This page collects 8 crystals that contain germanium together with their density and volume per atom, which we calculated with rev-vdW-DF2 using Quantum ESPRESSO 7.5. The mean atomic mass is not a result of the calculations but follows directly from the chemical formula.

```
crystal      structure  mean atomic mass (u)  density (g/cm³)  volume per atom (Å³)
Si4GeC3           P3m1                 27.63             3.43                13.372
Nb4Ge3Pb4C5       P3m1                 92.40             7.75                19.789
Ge5Sn3Se8           Cm                 84.44             5.61                24.981
GeSnSe2         P4/nmm                 87.32             5.57                26.044
GePb              R-3m                139.91             8.47                27.421
In2GeTe4          R-3m                116.10             6.41                30.071
Ge2SbTe2I3        Cmcm                112.87             5.76                32.525
GeTe              Ibam                100.11             4.65                35.789
```

The largest volume per atom in the table belongs to GeTe (35.789 Å³), and the smallest to Si4GeC3 (13.372 Å³). There is a general tendency for the volume per atom to be larger in crystals whose mean atomic mass is higher, with some exceptions. One exception to this is GePb, which has a higher mean atomic mass than GeTe (139.91 u against 100.11 u), yet its volume per atom of 27.421 Å³ is smaller than the 35.789 Å³ of GeTe. If we separate out the 3 crystals that contain tellurium, their mean volume per atom is 32.795 Å³, against 22.321 Å³ for the remainder of the table.